Calculated net spin moments per atom (method r2SCAN, code VASP 6.6.1) are tabulated for 9 crystals that contain lanthanum. Before these calculations, all structures were relaxed with PBEsol. Unlike the other columns, the mean atomic mass does not come from the calculations but from the formula.

```
crystal     structure  mean atomic mass (u)  net moment per atom (μB)
LaGdAu4         F-43m                   181                       1.3
LaFeBi2O6          R3                    71                       0.5
Ba2La2MnO6     I4/mmm                    64                       0.4
LaPrCl6           P-6                    62                       0.2
La2NiO4        I4/mmm                    57                       0.2
La2MnO4        I4/mmm                    57                       0.6
La2MnFeO6         R-3                    48                       0.1
LaInNi2O6          R3                    47                       0.2
LaFe3O6          P3m1                    40                       1.5
```

The mean atomic mass does not follow the net spin moment per atom in any clear way. In the table, La2MnFeO6 has the smallest net spin moment per atom, 0.1 μB, and LaFe3O6 the largest, 1.5 μB.